This table gives 15 crystals of space group P6_3mc and their transverse speed of sound, elastic constant C44 and lattice parameter a. All values come from SevenNet-0 calculations run in SevenNet.

```
crystal	transverse speed of sound (km/s)	C44 (GPa)	a (Å)
NbMnFe4	2.58	50	4.7250
MnFe4W	2.59	57	4.6474
VMnFe4	2.81	42	4.6430
MgAuSn	0.99	13	4.5263
CaInAsO	2.20	21	4.0585
CuSeCN	1.52	6	4.0035
CaGaAsO	2.44	23	3.9382
CaHgSO	2.19	27	3.9028
CaAlAsO	2.97	28	3.8901
ScNbInC	2.47	34	3.2613
ZrSi2C3	4.04	36	3.2383
TaSiC2	3.00	55	3.2233
NbSiC2	3.71	49	3.2174
LiRuN	1.53	5	3.1818
WSiC2	2.53	35	3.1071
```

The lowest transverse speed of sound is found for MgAuSn, with 0.99 km/s. The highest is found for ZrSi2C3, with 4.04 km/s. Most crystals with a higher transverse speed of sound also show a higher elastic constant C44.

ZrSi2C3 goes against this tendency when set beside MnFe4W. Its transverse speed of sound is higher (4.04 km/s against 2.59 km/s). Its elastic constant C44 is lower (36 GPa against 57 GPa). CaAlAsO and NbMnFe4 likewise depart from the pattern. Although CaAlAsO has a higher transverse speed of sound (2.97 km/s versus 2.58 km/s), its elastic constant C44 is lower (28 GPa versus 50 GPa). CaAlAsO and TaSiC2 have nearly the same transverse speed of sound, 2.97 km/s and 3.00 km/s. Their elastic constant C44 differs clearly, at 28 GPa and 55 GPa.